# Minimum direct gaps for crystals of three elements

We calculated the minimum direct gaps of 16 crystals of three elements. The method was LDA, and the program was GPAW 26.7.0. The results are in the table. The crystal structures had been relaxed with rev-vdW-DF2 before these calculations. We did not calculate the mean atomic mass. We read it off the chemical formula.

| crystal | mean atomic mass (u) | minimum direct gap (eV) |
|---|---|---|
| Sb2Te2Se (R3m) | 115.54 | 0.246 |
| Sn4SeS3 (Imm2) | 81.25 | 0.413 |
| ZnHgS2 (P-3m1) | 82.52 | 0.452 |
| GeSn3S4 (Cm) | 69.62 | 0.529 |
| CrMoS4 (P-6m2) | 46.03 | 0.700 |
| MnPSe3 (R-3) | 64.56 | 0.796 |
| Ge4Se3S (P2_1) | 69.94 | 0.908 |
| B2PN (C2/m) | 16.65 | 0.997 |
| SnPS3 (R-3) | 49.17 | 1.482 |
| BSbN2 (P-3m1) | 40.15 | 2.229 |
| GeSnO2 (Pnma) | 55.83 | 2.250 |
| Ca2SO (P-4m2) | 32.05 | 2.267 |
| AlB2N3 (Amm2) | 15.10 | 2.966 |
| CaSnCl4 (P4/nmm) | 50.10 | 3.000 |
| B5SbN6 (Cm) | 21.65 | 3.198 |
| CdSiCl6 (R3) | 44.15 | 3.447 |

CdSiCl6 had the largest minimum direct gap in the table, 3.447 eV. Sb2Te2Se had the smallest, 0.246 eV. A higher mean atomic mass generally went with a smaller minimum direct gap. This was a tendency, not a strict rule. CaSnCl4 went against this. Its mean atomic mass was higher than that of B2PN (50.10 u against 16.65 u). Yet its minimum direct gap was larger: 3.000 eV against 0.997 eV. Another case went against the trend. We compared GeSnO2 with CrMoS4. The mean atomic mass was higher for GeSnO2 (55.83 u against 46.03 u). The minimum direct gap of GeSnO2 was larger than that of CrMoS4, though (2.250 eV against 0.700 eV).